This table gives calculated density and density of states near the Fermi level for 11 crystals that contain arsenic. All values come from PBE calculations that we run in CP2K 2026.2.

```
crystal     structure  density (g/cm³)  DOS within 0.2 eV of the Fermi level (states/eV per atom)
KSrFe4As4        C2/m            5.636                                                       0.88
La2AlAs3        P-6m2            5.491                                                       0.44
TaNb3As2N2         Cm            9.313                                                       0.21
NiAs2            Pnnm            6.846                                                       0.43
Al2AsN         Pmn2_1            3.768                                                       0.08
ZrHfAsC        P4/mmm            8.876                                                       0.32
YCuAs2         P4/nmm            6.593                                                       0.26
LaNi2As2       P4/nmm            7.705                                                       0.43
AlPt2Ir2As       P4mm           15.218                                                       0.70
Ta2AsP           Imm2           11.618                                                       0.14
AlGa3Sb3As       P3m1            4.895                                                       0.04
```

The highest density we find is that of AlPt2Ir2As, 15.218 g/cm³, and the lowest density is that of Al2AsN, 3.768 g/cm³. For this set of crystals, knowing the density of states near the Fermi level tells us little about the density.